Mean nearest-neighbour distance and work function, calculated for films with (110) faces

The table lists the mean nearest-neighbour distance and work function of 8 films with (110) faces, calculated with PBE in SIESTA.

```json
[
  {"crystal": "Ti2V3Fe5(110)", "crystal structure": "–", "film": "10 Å, Ti at the surface", "mean nearest-neighbour distance (Å)": 2.414, "work function (eV)": 3.8},
  {"crystal": "Al4NiCu2Ag(110)", "crystal structure": "–", "film": "8 Å, Ni at the surface", "mean nearest-neighbour distance (Å)": 2.427, "work function (eV)": 3.6},
  {"crystal": "AlGaCo2(110)", "crystal structure": "–", "film": "8 Å, Ga at the surface", "mean nearest-neighbour distance (Å)": 2.441, "work function (eV)": 4.6},
  {"crystal": "Ir(110)", "crystal structure": "fcc", "film": "6.8 Å", "mean nearest-neighbour distance (Å)": 2.611, "work function (eV)": 4.5},
  {"crystal": "Al4Cu2AgAu(110)", "crystal structure": "–", "film": "8 Å, Au at the surface", "mean nearest-neighbour distance (Å)": 2.630, "work function (eV)": 4.3},
  {"crystal": "LiAg(110)", "crystal structure": "CsCl type", "film": "9.0 Å", "mean nearest-neighbour distance (Å)": 2.712, "work function (eV)": 3.3},
  {"crystal": "Mg2CuAu(110)", "crystal structure": "–", "film": "9 Å, Cu at the surface", "mean nearest-neighbour distance (Å)": 2.765, "work function (eV)": 3.5},
  {"crystal": "InBi(110)", "crystal structure": "zinc blende", "film": "19.3 Å", "mean nearest-neighbour distance (Å)": 2.966, "work function (eV)": 3.9}
]
```

The data show no evident relation between the work function and the mean nearest-neighbour distance. The largest mean nearest-neighbour distance belongs to InBi(110) and the smallest mean nearest-neighbour distance to Ti2V3Fe5(110).